## Calculated volume per atom, minimum optical phonon frequency and density of states near the Fermi level of crystals of space group P-6m2 that contain carbon

We calculate the volume per atom, minimum optical phonon frequency and density of states near the Fermi level of 6 crystals of space group P-6m2 that contain carbon with PBEsol, using the unnamed code, and collect the results in the table below. The column for mean atomic mass comes from the formula alone.

```json
[
  {"crystal": "TiVC2", "mean atomic mass (u)": 31, "volume per atom (Å³)": 11.0, "min. optical phonon at Γ (cm⁻¹)": 324.68, "DOS within 0.2 eV of the Fermi level (states/eV per atom)": 0.351},
  {"crystal": "Mo2GeC", "mean atomic mass (u)": 69, "volume per atom (Å³)": 12.7, "min. optical phonon at Γ (cm⁻¹)": 184.78, "DOS within 0.2 eV of the Fermi level (states/eV per atom)": 0.411},
  {"crystal": "TaVCO", "mean atomic mass (u)": 65, "volume per atom (Å³)": 11.5, "min. optical phonon at Γ (cm⁻¹)": 56.80, "DOS within 0.2 eV of the Fermi level (states/eV per atom)": 0.662},
  {"crystal": "NbVRuC", "mean atomic mass (u)": 64, "volume per atom (Å³)": 12.3, "min. optical phonon at Γ (cm⁻¹)": 51.40, "DOS within 0.2 eV of the Fermi level (states/eV per atom)": 0.706},
  {"crystal": "HfRuWC", "mean atomic mass (u)": 119, "volume per atom (Å³)": 13.6, "min. optical phonon at Γ (cm⁻¹)": 47.79, "DOS within 0.2 eV of the Fermi level (states/eV per atom)": 0.475},
  {"crystal": "HfNbMoC", "mean atomic mass (u)": 95, "volume per atom (Å³)": 15.2, "min. optical phonon at Γ (cm⁻¹)": -40.12, "DOS within 0.2 eV of the Fermi level (states/eV per atom)": 0.783}
]
```

Of all crystals in the table, TiVC2 has the highest minimum optical phonon frequency (324.68 cm⁻¹) and HfNbMoC the lowest (-40.12 cm⁻¹). As a rule, where the minimum optical phonon frequency is higher, the volume per atom is smaller. One departure is seen for Mo2GeC, whose minimum optical phonon frequency of 184.78 cm⁻¹ is higher than the 56.80 cm⁻¹ of TaVCO, while its volume per atom of 12.7 Å³ is larger than the 11.5 Å³ of TaVCO. The table reports imaginary phonon frequencies with a minus sign, so a negative entry tells us that this form of the structure is not stable.